**Computed substitution energy and maximum gap near the Fermi level for bromine-doped crystals**

This table lists the substitution energy and maximum gap near the Fermi level of 12 bromine-doped crystals, calculated with PBEsol in the unnamed code.

| crystal | crystal structure | defect | substitution energy (eV) | max. gap near the Fermi level (eV) |
|---|---|---|---|---|
| Sn2SeS3 | R-3m | Br-doped, cell of 24 atoms | −0.4 | 0.71 |
| Sc2S3 | Fddd | Br-doped, cell of 40 atoms | 0.1 | 0.87 |
| Ag2GeS3 | Cmc2_1 | Br-doped, cell of 48 atoms | 0.3 | 0.23 |
| Cd4Te3S | Pmm2 | Br-doped, cell of 32 atoms | 0.5 | 0.45 |
| Cd8Se3S5 | P3m1 | Br-doped, cell of 48 atoms | 0.6 | 0.52 |
| CdS | wurtzite | Br-doped, cell of 48 atoms | 0.7 | 1.05 |
| ZnCd5Se2S4 | Cm | Br-doped, cell of 24 atoms | 0.9 | 0.81 |
| Th2SeN2 | I4/mmm | Br-doped, cell of 25 atoms | 0.9 | 1.79 |
| ZnS | R3m | Br-doped, cell of 30 atoms | 2.1 | 1.88 |
| GaP | zinc blende | Br-doped, cell of 32 atoms | 2.2 | 1.03 |
| La2O3 | P-3m1 | Br-doped, cell of 45 atoms | 6.0 | 3.40 |
| LaAlO3 | R-3c | Br-doped, cell of 40 atoms | 8.5 | 2.66 |

In most cases, the crystals with a larger maximum gap near the Fermi level also show a higher substitution energy. Compare Br-doped Sc2S3 with Br-doped Cd8Se3S5. Although the maximum gap near the Fermi level of Br-doped Sc2S3 is larger (0.87 eV against 0.52 eV), its substitution energy is lower, at 0.1 eV against 0.6 eV. The mean substitution energy is 0.6 eV across the 8 crystals that contain sulfur, compared with 4.4 eV across the others. Br-doped LaAlO3 comes out on top for substitution energy with 8.5 eV, while Br-doped Sn2SeS3 sits at the bottom with −0.4 eV.